Crystals of four elements: density and volume per atom

This table records the density and volume per atom obtained for 14 crystals of four elements. All values were calculated with AM05 in VASP 6.6.1.

\begin{tabular}{lrrr}
\hline
crystal & structure & density (g/cm³) & volume per atom (Å³) \\
\hline
AlGaInSb3 & P3m1 & 5.1 & 31.0 \\
NbAlNiRu & P4mm & 8.4 & 13.7 \\
CoNiSiSn & P4mm & 8.2 & 13.5 \\
Ba2TiTaO6 & P4/mmm & 7.6 & 13.1 \\
Cs2GaBSe6 & P2\_1 & 4.2 & 32.5 \\
AlGa2InO6 & R3 & 6.2 & 10.2 \\
Al2BSb2As & P3m1 & 4.5 & 23.4 \\
GeSb2Te2Se2 & I-4m2 & 6.0 & 28.7 \\
Cd3Si3B2C2 & P-6m2 & 5.5 & 14.2 \\
LaCuPO & P4/nmm & 6.3 & 16.5 \\
InAgGeSe4 & I-4 & 5.5 & 26.2 \\
AlAgPtRh & Pmmm & 12.4 & 14.5 \\
AlGaAu2S4 & I-4 & 6.2 & 20.6 \\
Mn2ZnCoGe2 & P-6m2 & 8.3 & 12.6 \\
\hline
\end{tabular}

Volume per atom and density tended to move in opposite directions: where the volume per atom was larger, the density was mostly lower. AlAgPtRh was an exception when compared with AlGa2InO6. Its volume per atom was larger, 14.5 Å³ against 10.2 Å³, and yet its density was higher, 12.4 g/cm³ against 6.2 g/cm³.

For AlAgPtRh the volume per atom was larger than for AlGa2InO6, but the atoms were heavier on average (108.21 u against 37.72 u), and this made AlAgPtRh the denser one. The mean density was 4.7 g/cm³ for the 3 crystals that contain boron, and 7.3 g/cm³ for the rest.